Calculated defect formation energy, maximum shift of a host atom and outward shift of the neighbours of zinc vacancies in crystals that contain oxygen

Below are 19 zinc vacancies in crystals that contain oxygen with their defect formation energy, maximum shift of a host atom and outward shift of the neighbours, as calculated in the unnamed code with PBE.

| crystal | crystal structure | defect | defect formation energy (eV) | max. shift of a host atom (Å) | mean outward shift of neighbours (Å) |
|---|---|---|---|---|---|
| Mg2Zn3O5 | R3m | Zn vacancy (site 2 of 3), cell of 29 atoms | 5.3 | 0.26 | 0.24 |
| ZnO | wurtzite | Zn vacancy, cell of 35 atoms | 5.3 | 0.24 | 0.22 |
| MgZn3O4 | P3m1 | Zn vacancy (site 1 of 3), cell of 31 atoms | 5.4 | 0.22 | 0.18 |
| MgZn2O3 | P2/m | Zn vacancy (site 3 of 3), cell of 47 atoms | 3.9 | 0.14 | 0.14 |
| Zn6CdO7 | C2/m | Zn vacancy (site 2 of 3), cell of 41 atoms | 3.7 | 0.24 | 0.18 |
| ZnCd3O4 | P-43m | Zn vacancy, cell of 31 atoms | 5.5 | 0.49 | 0.49 |
| MnZnO2 | P1 | Zn vacancy (site 2 of 2), cell of 31 atoms | 1.9 | 0.40 | 0.35 |
| ZnCdO2 | Cm | Zn vacancy, +3% biaxial strain in the (10-10) plane, cell of 35 atoms | 5.1 | 0.49 | 0.45 |
| Zn5CoO6 | Cm | Zn vacancy (site 2 of 5), cell of 35 atoms | 2.6 | 0.72 | 0.33 |
| ZnCr2O4 | I4_1/amd | Zn vacancy, cell of 27 atoms | 2.6 | 0.10 | 0.10 |
| MgZn5O6 | P3m1 | Zn vacancy (site 3 of 5), cell of 35 atoms | 5.4 | 0.39 | 0.29 |
| MgZn3Cd2O6 | C2 | Zn vacancy (site 1 of 2), cell of 35 atoms | 5.4 | 0.41 | 0.37 |
| ZnAlInO4 | R3m | Zn vacancy, cell of 48 atoms | 5.9 | 0.16 | 0.14 |
| Zn5Cd2O7 | R3m | Zn vacancy (site 2 of 5), cell of 41 atoms | 5.4 | 0.37 | 0.30 |
| MgZn4CdO6 | Cm | Zn vacancy (site 1 of 4), cell of 35 atoms | 5.2 | 0.40 | 0.33 |
| Mg4Zn3O7 | C2/m | Zn vacancy (site 2 of 2), cell of 55 atoms | 3.9 | 0.17 | 0.14 |
| Zn2SnO4 | spinel | Zn vacancy, cell of 27 atoms | 5.5 | 0.25 | 0.16 |
| HfZn2SnO6 | R3 | Zn vacancy (site 2 of 2), cell of 39 atoms | 5.1 | 0.25 | 0.21 |
| Mg2ZnHgO4 | Amm2 | Zn vacancy, cell of 31 atoms | 5.2 | 1.11 | 0.60 |

On the whole, the maximum shift of a host atom and the outward shift of the neighbours go up together: a larger maximum shift of a host atom tends to come with a larger outward shift of the neighbours. The Zn vacancy in Zn5CoO6 and the Zn vacancy in MgZn3Cd2O6 go the other way. Although the maximum shift of a host atom of the Zn vacancy in Zn5CoO6 (0.72 Å) is larger than that of the Zn vacancy in MgZn3Cd2O6 (0.41 Å), the outward shift of the neighbours of the Zn vacancy in Zn5CoO6 (0.33 Å) is smaller than that of the Zn vacancy in MgZn3Cd2O6 (0.37 Å).

The defect energies refer to neutral defects, with atoms taken from or given to the pure elements.